### Density of states near the Fermi level, change in volume per atom, maximum atomic spin moment and distance to the site's neighbours of point defects in crystals that contain cobalt

In this exercise we look at 7 point defects in crystals that contain cobalt. Their density of states near the Fermi level, change in volume per atom, maximum atomic spin moment and distance to the site's neighbours were calculated with PBEsol, using the unnamed code, and are listed in the table.

```
crystal     crystal structure                      defect  DOS within 0.4 eV of the Fermi level (states/eV per atom)  change in volume (%)  max. spin moment of an atom (μB)  mean distance to neighbours (Å)
TiCo                CsCl type  Fe-doped, cell of 32 atoms                                                       1.07                  -0.1                              0.92                            2.534
FeCo2Ge               Heusler  Ga-doped, cell of 32 atoms                                                       1.05                   0.0                              2.82                            2.465
FeCo5                   P-6m2                      20% Ni                                                       1.12                   0.1                              2.16                            2.454
Co5Ni4                 I4/mmm  Fe-doped, cell of 27 atoms                                                       1.10                   0.3                              2.56                            2.451
Fe4CoNiPt2                 Cm                      25% Ag                                                       0.89                   0.5                              2.78                            2.640
AlCoCuRu                I-4m2  Ga-doped, cell of 32 atoms                                                       1.00                   0.7                              1.26                            2.611
BaCo2Ge2               I4/mmm                      25% Zn                                                       0.72                   3.7                              0.48                            2.447
```

A higher density of states near the Fermi level mostly goes with a smaller change in volume per atom in this table. FeCo5 with 20% Ni goes against this tendency. Its density of states near the Fermi level is higher than that of Fe-doped TiCo (1.12 states/eV per atom against 1.07 states/eV per atom), yet its change in volume per atom, 0.1 %, is larger than the -0.1 % of Fe-doped TiCo.